### Computed mean nearest-neighbour distance and formation energy of crystals of space group Cm

Below are mean nearest-neighbour distance and formation energy of 19 crystals of space group Cm, calculated with MACE-MPA-0 using MACE 0.3.16. Only the mean atomic mass is not calculated. It is fixed by the formula.

| crystal | mean atomic mass (u) | mean nearest-neighbour distance (Å) | formation energy (eV/atom) |
|---|---|---|---|
| In3AgAu2Sn6 | 129.88 | 2.9583 | -0.0441 |
| GeSnSb2Te2Se3 | 103.00 | 2.7404 | -0.2046 |
| HfTaNbN3 | 82.39 | 2.2080 | -1.3234 |
| Cd3SeS2 | 80.05 | 2.5963 | -0.6408 |
| AlGa2InAs4 | 72.62 | 2.5035 | -0.3395 |
| Ga3AlAs4 | 66.98 | 2.4823 | -0.3866 |
| GeSn5O6 | 63.51 | 2.1881 | -1.3733 |
| Ta3Al3C5 | 62.17 | 2.0896 | -0.1710 |
| AlGa2BAs4 | 59.62 | 2.3097 | -0.1615 |
| Si5Ge3Sn2 | 59.57 | 2.4411 | 0.0631 |
| ScTa2InO8 | 54.14 | 1.9750 | -2.8137 |
| Y3AlO6 | 38.97 | 2.0352 | -3.3894 |
| Ga3AlN4 | 36.52 | 1.9341 | -0.7661 |
| Sc2TiGeO7 | 29.31 | 1.8517 | -3.0917 |
| Sc3Al2GaN6 | 28.55 | 1.9674 | -1.3823 |
| Al7InN8 | 25.98 | 1.9125 | -1.2480 |
| ScAlO3 | 23.99 | 1.8787 | -3.2985 |
| Mg5ZnO6 | 23.57 | 2.0147 | -2.5783 |
| InB5N6 | 21.08 | 1.5577 | -0.7418 |

As a rule, the entries with a larger mean nearest-neighbour distance are also those with a higher mean atomic mass. Compare Mg5ZnO6 with Sc2TiGeO7. Mg5ZnO6 has the larger mean nearest-neighbour distance, 2.0147 Å against 1.8517 Å, and still its mean atomic mass of 23.57 u is lower than the 29.31 u of Sc2TiGeO7.